Results for crystals of three elements: minimum direct gaps

This memo collects calculated minimum direct gaps for 10 crystals of three elements. The calculations were run with LDA in Quantum ESPRESSO. Structural relaxation was done in advance with PBEsol, and these calculations start from the relaxed structures. The mean atomic mass in the table is not a result of the calculations. It follows directly from the formula.

```json
[
  {"crystal": "ZrHf3O8", "structure": "Amm2", "mean atomic mass (u)": 62.89, "minimum direct gap (eV)": 4.46},
  {"crystal": "BPO4", "structure": "C2", "mean atomic mass (u)": 17.63, "minimum direct gap (eV)": 3.83},
  {"crystal": "K2PdF4", "structure": "P4/mmm", "mean atomic mass (u)": 37.23, "minimum direct gap (eV)": 1.41},
  {"crystal": "GeSnO4", "structure": "Cmmm", "mean atomic mass (u)": 42.56, "minimum direct gap (eV)": 0.91},
  {"crystal": "NaSrSb", "structure": "P-62m", "mean atomic mass (u)": 77.46, "minimum direct gap (eV)": 0.91},
  {"crystal": "Mg6As3P", "structure": "R-3m", "mean atomic mass (u)": 40.16, "minimum direct gap (eV)": 0.66},
  {"crystal": "ZnCd2Te3", "structure": "Cmc2_1", "mean atomic mass (u)": 112.17, "minimum direct gap (eV)": 0.63},
  {"crystal": "GaAlSb2", "structure": "R3m", "mean atomic mass (u)": 85.06, "minimum direct gap (eV)": 0.29},
  {"crystal": "AlGa2Sb3", "structure": "Imm2", "mean atomic mass (u)": 88.62, "minimum direct gap (eV)": 0.28},
  {"crystal": "Cd6Te5Se", "structure": "P3m1", "mean atomic mass (u)": 115.95, "minimum direct gap (eV)": 0.25}
]
```

The minimum direct gap and the mean atomic mass mostly move in opposite directions. A crystal with a larger minimum direct gap usually has a lower mean atomic mass. Comparing ZrHf3O8 with K2PdF4 shows an exception. The minimum direct gap of ZrHf3O8 is larger (4.46 eV against 1.41 eV), while its mean atomic mass is higher (62.89 u against 37.23 u).